Point defects in crystals that contain tin, defect formation energy and maximum shift of a host atom from calculation

For 14 point defects in crystals that contain tin, defect formation energy and maximum shift of a host atom were computed at the PET-MAD-S 1.6 level using UPET 0.3.1 and are summarized in the table.

```json
[
  {"crystal": "SnPbSe2", "crystal structure": "R-3m", "defect": "Pb-on-Sn antisite, cell of 28 atoms", "defect formation energy (eV)": -0.5, "max. shift of a host atom (Å)": 0.0},
  {"crystal": "ZrSnSe4", "crystal structure": "–", "defect": "Se vacancy (next to 2 Sn and 1 Zr), sheet, cell of 35 atoms", "defect formation energy (eV)": 0.9, "max. shift of a host atom (Å)": 0.4},
  {"crystal": "Pt2SnTe6", "crystal structure": "P-3m1", "defect": "Pt-on-Te antisite (site 2 of 3), cell of 36 atoms", "defect formation energy (eV)": 1.0, "max. shift of a host atom (Å)": 0.3},
  {"crystal": "Sn2SeS3", "crystal structure": "Ima2", "defect": "S-on-Se antisite, cell of 24 atoms", "defect formation energy (eV)": -0.2, "max. shift of a host atom (Å)": 0.0},
  {"crystal": "WSn3S8", "crystal structure": "R-3m", "defect": "S vacancy (next to 3 Sn), cell of 23 atoms", "defect formation energy (eV)": 0.5, "max. shift of a host atom (Å)": 0.2},
  {"crystal": "Si2Sn", "crystal structure": "P3m1", "defect": "Si interstitial, cell of 25 atoms", "defect formation energy (eV)": 3.1, "max. shift of a host atom (Å)": 1.9},
  {"crystal": "SnPb5Se2S4", "crystal structure": "Cmmm", "defect": "S-on-Pb antisite (site 3 of 3), cell of 24 atoms", "defect formation energy (eV)": 3.0, "max. shift of a host atom (Å)": 0.3},
  {"crystal": "GeSnSe4", "crystal structure": "–", "defect": "Sn vacancy, sheet, cell of 35 atoms", "defect formation energy (eV)": 4.3, "max. shift of a host atom (Å)": 0.7},
  {"crystal": "Mo6SnS8", "crystal structure": "R-3", "defect": "H interstitial, cell of 31 atoms", "defect formation energy (eV)": 0.4, "max. shift of a host atom (Å)": 0.5},
  {"crystal": "AgSnBi", "crystal structure": "R-3m", "defect": "Sn vacancy, cell of 23 atoms", "defect formation energy (eV)": 1.5, "max. shift of a host atom (Å)": 0.4},
  {"crystal": "MgSn2Pb3Se6", "crystal structure": "P3m1", "defect": "Sn vacancy (site 1 of 2), cell of 35 atoms", "defect formation energy (eV)": 0.5, "max. shift of a host atom (Å)": 0.1},
  {"crystal": "GeSn3", "crystal structure": "P-4m2", "defect": "Sn-on-Ge antisite, −1.6% biaxial strain in the (001) plane, cell of 32 atoms", "defect formation energy (eV)": -0.1, "max. shift of a host atom (Å)": 0.1},
  {"crystal": "MgAuSn", "crystal structure": "half-Heusler", "defect": "Sn vacancy, cell of 23 atoms", "defect formation energy (eV)": 1.9, "max. shift of a host atom (Å)": 0.1},
  {"crystal": "Si4Ge5Sn", "crystal structure": "Imm2", "defect": "Sn-on-Ge antisite (site 2 of 5), cell of 30 atoms", "defect formation energy (eV)": 0.4, "max. shift of a host atom (Å)": 0.1}
]
```

The defect formation energy ranges from -0.5 eV for the Pb-on-Sn antisite in SnPbSe2 to 4.3 eV for the Sn vacancy in GeSnSe4. The data show a general trend of maximum shift of a host atom rising with defect formation energy. Compared with the H interstitial in Mo6SnS8, the Sn vacancy in MgAuSn has a higher defect formation energy (1.9 eV against 0.4 eV), while its maximum shift of a host atom is smaller (0.1 Å against 0.5 Å). Only neutral defects are considered. Atoms added or removed are taken from or returned to the pure elements.